This table collects 10 crystals that contain oxygen together with their band gaps. The values come from calculations with HSEsol, run in VASP. The crystal structures themselves come from an earlier relaxation with PBE, a separate method. Unlike the other columns, the mean atomic mass is not calculated from the crystal structure but from the formula alone.

```
crystal            mean atomic mass (u)  band gap (eV)
Sc2Si2O7 (C2/m)                    23.5           6.26
ZrO2 (Pca2_1)                      41.1           5.45
LaH3O3 (P6_3/m)                    27.1           5.20
Sr2HfTiO6 (I4/m)                   49.8           4.07
HfTiO4 (P-4m2)                     48.4           3.84
SiGe3O8 (C2/m)                     31.2           3.68
Ba2TiSnO6 (Amm2)                   53.7           3.40
TiSnPb2O6 (P4mm)                   67.7           3.24
MgCdSn2O6 (R3)                     47.0           3.05
Sr2NbAuO6 (Fm-3m)                  56.1           0.00
```

Crystals with a larger band gap mostly have a lower mean atomic mass. The trend is not followed by Sr2HfTiO6 and SiGe3O8. The band gap of Sr2HfTiO6 is larger (4.07 eV, against 3.68 eV for SiGe3O8), while the mean atomic mass of Sr2HfTiO6, at 49.8 u, is higher than the 31.2 u of SiGe3O8. A further exception shows up when we compare Ba2TiSnO6 with MgCdSn2O6. Even though Ba2TiSnO6 has the larger band gap of the two (3.40 eV versus 3.05 eV), the mean atomic mass of Ba2TiSnO6 is higher, with 53.7 u while MgCdSn2O6 reaches 47.0 u.